### Band gap and formation energy across a set of crystals that contain lutetium

For 15 crystals that contain lutetium, the table gives the band gap and formation energy obtained from PBE calculations in VASP 6.6.1. From the formula alone follows the mean atomic mass, which is therefore not a calculated quantity.

| crystal | band gap (eV) | formation energy (eV/atom) | mean atomic mass (u) |
|---|---|---|---|
| Lu2O3 (R-3c) | 4.536 | -3.6699 | 80 |
| LuY3O6 (R3) | 4.429 | -3.5881 | 54 |
| Lu2Zr2O7 (Fd-3m) | 2.289 | -3.4784 | 59 |
| LuYTa2O8 (P2) | 4.146 | -3.2907 | 63 |
| LuTaO4 (P1) | 3.333 | -3.2390 | 70 |
| LuTiAl2O6 (P4/mmm) | 0.000 | -2.6951 | 37 |
| Lu2Y2S3O3 (C2) | 3.023 | -2.6718 | 67 |
| LaLuGa2O6 (P4/mmm) | 3.151 | -2.4697 | 55 |
| LuTiSO2 (P4/mmm) | 0.000 | -2.2749 | 57 |
| LuTaN2F2 (P-4m2) | 2.238 | -2.2288 | 70 |
| Lu3ZrS4 (Pm-3m) | 0.000 | -1.6802 | 93 |
| LuSbN2F2 (P-4m2) | 0.370 | -1.5610 | 60 |
| LuAlN2 (I4_1/amd) | 1.374 | -1.3552 | 57 |
| LuGa3Te4 (I422) | 0.000 | -0.3758 | 112 |
| CsLuAg8Sb4 (C2/m) | 0.000 | -0.1138 | 118 |

Of all entries, CsLuAg8Sb4 shows the highest formation energy and Lu2O3 the lowest, with -0.1138 eV/atom and -3.6699 eV/atom respectively. In general, a higher formation energy goes with a smaller band gap in this table. The tendency does not hold for LuTaN2F2 and LuTiAl2O6. Of the two, LuTaN2F2 has the higher formation energy (-2.2288 eV/atom against -2.6951 eV/atom), while its band gap is larger: 2.238 eV against 0.000 eV. On average, the formation energy is -3.0420 eV/atom for the 9 crystals that contain oxygen and -1.2191 eV/atom for the rest. Consider LuTiAl2O6 and Lu2Y2S3O3: the formation energies are nearly equal, -2.6951 eV/atom and -2.6718 eV/atom, but the band gaps are 0.000 eV and 3.023 eV.

With PBE, calculated band gaps usually come out smaller than measured values.